## Films that contain manganese: mean nearest-neighbour distance and surface energy

Each of the 8 films that contain manganese in the table has its mean nearest-neighbour distance and surface energy listed, as calculated with PET-OMat-S in UPET 0.3.1.

```
crystal          crystal structure    film  mean nearest-neighbour distance (Å)  surface energy (J/m²)
Mn2CoPd(110)                P4/mmm   8.3 Å                                2.514                    1.8
MnPtSb(110)           half-Heusler   4.4 Å                                2.570                    1.0
MnNiTeSe(11-20)               P3m1   5.8 Å                                2.421                    0.2
MnRuP2(001)                 P2_1/m  12.0 Å                                2.302                    1.9
Mn3Ir(0001)               P6_3/mmc   6.1 Å                                2.529                    2.4
MnSeO3(100)                   Pnma  12.0 Å                                1.833                    0.5
NdMn2Si2(100)               I4/mmm   3.9 Å                                2.514                    1.7
MnAl(101)                   P4/mmm  12.8 Å                                2.604                    1.7
```

For the mean nearest-neighbour distance, the two ends of the table are MnSeO3(100) at 1.833 Å and MnAl(101) at 2.604 Å. For these crystals, the mean nearest-neighbour distance and the surface energy show no evident connection.